## Computed densities of states near the Fermi level of crystals of space group P-6m2 that contain tellurium

I ran LDA+SOC calculations in GPAW 26.7.0 for 8 crystals of space group P-6m2 that contain tellurium, and the table gives their densities of states near the Fermi level. For the structures, I used the result of a relaxation with rev-vdW-DF2 done before these runs. I did not calculate the mean atomic mass. It comes directly from the chemical formula.

```
crystal	mean atomic mass (u)	DOS within 0.2 eV of the Fermi level (states/eV per atom)
HfWTe4	145.46	0.35
ZrMoTe4	116.26	0.37
MoSnTe4	120.84	0.39
ReWTe4	146.74	0.47
TaMoTe4	131.22	0.50
TaWTe4	145.86	0.51
TaMoTe2Se2	115.01	0.52
TaReTe4	146.26	0.76
```

In this set, TaReTe4 has the highest density of states near the Fermi level and HfWTe4 the lowest density of states near the Fermi level, with values of 0.76 states/eV per atom and 0.35 states/eV per atom. There is no clear trend linking the density of states near the Fermi level to the mean atomic mass in these results. The mean density of states near the Fermi level is 0.57 states/eV per atom for the 4 crystals that contain tantalum and 0.40 states/eV per atom for all other crystals in the table.